## Density and density of states near the Fermi level of crystals that contain chlorine

Density and density of states near the Fermi level were calculated for 8 crystals that contain chlorine with AM05 in VASP and are collected below.

```
crystal   structure  density (g/cm³)  DOS within 0.2 eV of the Fermi level (states/eV per atom)
CdHgAsCl       P3m1            5.822                                                       0.16
CdHgSbCl       P3m1            5.718                                                       0.22
Cu2ClF       P4/mmm            5.534                                                       0.17
NaHgCl2      P4/mmm            4.863                                                       0.24
Sc3Ge2Cl      P-3m1            4.253                                                       0.31
Cs2WCl6       Fm-3m            3.856                                                       1.43
Cs2MoCl6      Fm-3m            3.290                                                       0.75
TiNbCl6       Fm-3m            2.669                                                       0.64
```

Range of density of states near the Fermi level: from 0.16 states/eV per atom for CdHgAsCl to 1.43 states/eV per atom for Cs2WCl6. Crystals with a higher density of states near the Fermi level mostly have a lower density. Cs2WCl6 vs TiNbCl6: the density of states near the Fermi level of Cs2WCl6 is higher (1.43 states/eV per atom vs 0.64 states/eV per atom), its density higher (3.856 g/cm³ vs 2.669 g/cm³). Contrary to the trend. The 3 crystals that contain mercury average 0.21 states/eV per atom in density of states near the Fermi level. The others average 0.66 states/eV per atom.